**Computed values of volumes per atom for crystals that contain manganese**

The table lists the volumes per atom of 10 crystals that contain manganese, as calculated with PBE+U in VASP. No calculation is required for the mean atomic mass, which is determined by the formula.

\begin{tabular}{lrrr}
\hline
crystal & structure & mean atomic mass (u) & volume per atom (Å³) \\
\hline
VMnTl2F7 & Imma & 58.88 & 17.00 \\
V2MnIn3O9 & Ama2 & 43.02 & 12.60 \\
NaMnAg2F6 & P2\_1/c & 40.77 & 14.24 \\
Mn4PdO5 & P2/m & 40.62 & 12.80 \\
MnAgF5 & Immm & 36.83 & 14.96 \\
BaMn3Cr4O12 & Im-3 & 35.11 & 10.77 \\
Ti2Mn6AgO13 & R-3 & 33.69 & 11.70 \\
MnCr2O5 & Cmcm & 29.87 & 11.35 \\
ScMnO3 & P6\_3cm & 29.58 & 11.40 \\
NaLi3Mn4O8 & C2/m & 24.47 & 9.88 \\
\hline
\end{tabular}

The mean atomic mass is mostly higher where the volume per atom is larger. This tendency is not followed by MnAgF5 and V2MnIn3O9. Although MnAgF5 has the larger volume per atom (14.96 Å³ against 12.60 Å³), its mean atomic mass is lower (36.83 u against 43.02 u).

Also inconsistent with the tendency are the values for ScMnO3 and BaMn3Cr4O12. The mean atomic mass of ScMnO3 is lower (29.58 u against 35.11 u), even though ScMnO3 has the larger volume per atom (11.40 Å³ against 10.77 Å³). Among the crystals listed, VMnTl2F7 has the largest volume per atom, at 17.00 Å³, and NaLi3Mn4O8 the smallest, at 9.88 Å³. The mean volume per atom amounts to 11.50 Å³ among the 7 crystals that contain oxygen and to 15.40 Å³ among the rest.